Table of density, elastic constant C13, shear modulus and maximum zone-centre phonon frequency without LO shift for crystals that contain tellurium

Each of the 15 crystals that contain tellurium in the table was calculated with PBE+D3(BJ) in the unnamed plane-wave code, and the rows give the resulting density, elastic constant C13, shear modulus and maximum zone-centre phonon frequency without LO shift.

```
crystal             density (g/cm³)  C13 (GPa)  shear modulus (GPa)  max. phonon at Γ, no LO shift (cm⁻¹)
GaInTe2 (P6_3mc)               5.60       10.2                   15                                 243.3
GaTlTeSe (P-6m2)               6.55       11.7                   13                                 273.3
In8TeSe6S (R3m)                5.42       12.1                   15                                 260.6
InTe (R3m)                     5.72       12.7                   14                                 200.7
Ga3InTe2Se2 (P3m1)             5.41       13.6                   17                                 281.5
Mo2Te3Se (P3m1)                7.87       15.3                   40                                 314.7
Ga2Tl2TeSe3 (P3m1)             6.62       16.0                   16                                 237.1
NbTeSe (P-6m2)                 7.14       16.5                   15                                 289.3
Zr2Te3Se (P3m1)                6.34       16.9                   14                                 232.8
As4Te3S3 (R3m)                 5.58       24.7                   25                                 275.5
TiGePTe2 (R3m)                 6.08       25.6                   20                                 291.4
BiSbTe3 (R3m)                  7.28       27.6                   25                                 158.3
Sb2Te3 (R-3m)                  6.60       28.1                   26                                 166.9
Bi3Te2Se (P-3m1)               8.28       29.2                   24                                 152.7
Sb2TeSe (P3m1)                 6.46       30.5                   28                                 181.0
```

In most pairs of crystals, the one with the higher elastic constant C13 also has the higher shear modulus. The tendency does not hold for TiGePTe2 compared with Mo2Te3Se. With 25.6 GPa its elastic constant C13 is higher than the 15.3 GPa of Mo2Te3Se, while its shear modulus of 20 GPa is lower than 40 GPa. No crystal here exceeds Mo2Te3Se in shear modulus, which reaches 40 GPa, and none falls below GaTlTeSe, which comes to 13 GPa.